Below are the volumes per atom of 7 crystals of space group P-31m, obtained from MACE-MPA-0 calculations in MACE. The mean atomic mass requires no calculation, since the formula alone fixes it.

\begin{tabular}{lrr}
\hline
crystal & volume per atom (Å³) & mean atomic mass (u) \\
\hline
NiAs2O6 & 10.3 & 33.84 \\
AlGaCu2O4 & 10.9 & 35.97 \\
Al2GaIn3Cu6O12 & 12.5 & 43.39 \\
SrSb2O6 & 15.0 & 47.46 \\
Nb6CN2 & 13.9 & 66.38 \\
SrBi2O6 & 16.8 & 66.84 \\
W2C & 12.7 & 126.56 \\
\hline
\end{tabular}

Ordered by mean atomic mass, the crystals fall roughly into the same order of volume per atom. W2C is an exception: its mean atomic mass is higher than that of SrSb2O6 (126.56 u against 47.46 u), yet its volume per atom is smaller (12.7 Å³ against 15.0 Å³). Nb6CN2 and SrBi2O6 are almost alike in mean atomic mass, at 66.38 u and 66.84 u, while their values of volume per atom, 13.9 Å³ and 16.8 Å³, are well apart.